In this table, 7 crystals of three elements appear with their median optical transition energy and refractive index at 589 nm. None of the numbers were measured. All were calculated with r2SCAN (shifted to the DD-PBE0 gap) in VASP.

| crystal | median optical transition energy (eV) | refractive index at 589 nm |
|---|---|---|
| Zn2GeO4 (I-42d) | 12.82 | 1.8 |
| PbTiO3 (P4mm) | 7.92 | 2.4 |
| B2AsP (P-4m2) | 6.56 | 3.1 |
| Zn2SiO4 (I-42d) | 14.36 | 1.7 |
| SiC2N4 (Pn-3m) | 9.79 | 1.5 |
| MgSiP2 (I-42d) | 5.33 | 3.0 |
| BaTiO3 (P4mm) | 8.52 | 2.3 |

As a tendency, refractive index at 589 nm drops as median optical transition energy grows. Entries with a higher median optical transition energy generally show a lower refractive index at 589 nm. One exception is Zn2GeO4: its median optical transition energy is higher than that of SiC2N4 (12.82 eV against 9.79 eV), yet its refractive index at 589 nm is higher, at 1.8 against 1.5. Of all entries, Zn2SiO4 has the highest median optical transition energy (14.36 eV) and MgSiP2 the lowest (5.33 eV). Of the entries, 4 contain oxygen. Their mean median optical transition energy is 10.90 eV, while the remaining crystals average 7.23 eV.